The table below lists the elastic constant C11, Young's modulus and density of 12 crystals of space group Pm-3m, all calculated with r2SCAN in the unnamed plane-wave code.

| crystal | C11 (GPa) | Young's modulus (GPa) | density (g/cm³) |
|---|---|---|---|
| TaV3C4 | 684 | 556 | 8.3 |
| La3InN | 134 | 112 | 6.7 |
| Sn3PbS4 | 141 | 82 | 5.7 |
| Y3CuN | 130 | 94 | 5.4 |
| Sc3NbN4 | 509 | 443 | 5.3 |
| Y3ZnN | 180 | 157 | 5.3 |
| Sr3SnO | 97 | 94 | 4.8 |
| Li3TlTe3 | 56 | 30 | 4.7 |
| Na3TlTe3 | 50 | 18 | 4.4 |
| Ca3SnO | 121 | 120 | 3.8 |
| Ca3SiN | 111 | 103 | 2.5 |
| Ca3GeP | 90 | 60 | 2.4 |

A tendency can be seen for the density to be higher in crystals whose elastic constant C11 is higher. For Sc3NbN4 and La3InN the tendency does not hold. With 509 GPa, the elastic constant C11 of Sc3NbN4 is higher than the 134 GPa of La3InN, yet its density, 5.3 g/cm³, is lower than 6.7 g/cm³. The density spans from 2.4 g/cm³ for Ca3GeP up to 8.3 g/cm³ for TaV3C4.